Computed Poisson's ratio and lattice parameter a for a set of crystals of space group P31m that contain sulfur

This table gathers calculated values of the Poisson's ratio and lattice parameter a for 11 crystals of space group P31m that contain sulfur. All of them come from PET-OMat-S+D3(BJ) calculations run in UPET.

| crystal | Poisson's ratio | a (Å) |
|---|---|---|
| Hg6TeS5 | 0.39 | 7.3744 |
| Sn3Se5S | 0.29 | 6.6154 |
| CdHg5S6 | 0.37 | 7.2423 |
| Cd6Te2SeS3 | 0.39 | 7.4950 |
| MgCd6Hg5Te6S6 | 0.37 | 7.5894 |
| Cd6TeSe2S3 | 0.38 | 7.4181 |
| Zn6TeS5 | 0.32 | 6.7220 |
| Cd6TeS5 | 0.37 | 7.3169 |
| Hf3SeS5 | 0.22 | 6.2824 |
| Mg5Cd6HgTe6S6 | 0.37 | 7.5070 |
| Hf3Se5S | 0.21 | 6.4167 |

The Poisson's ratio grows steadily through the series Zn6TeS5 0.32, Cd6TeS5 0.37, Hg6TeS5 0.39, where one element is replaced by the next one down its group. The two properties tend to move together: where the lattice parameter a is larger, the Poisson's ratio is usually higher too. A counterexample appears with MgCd6Hg5Te6S6 and Hg6TeS5: with 7.5894 Å against 7.3744 Å, MgCd6Hg5Te6S6 has the larger lattice parameter a, and still its Poisson's ratio is lower, at 0.37 compared with 0.39. Averaged over the 7 crystals that contain tellurium, the Poisson's ratio is 0.37. For the rest of the table the mean is 0.27.

Calculations of this kind do not show whether all of these crystals can be made, and some of them exist only on paper.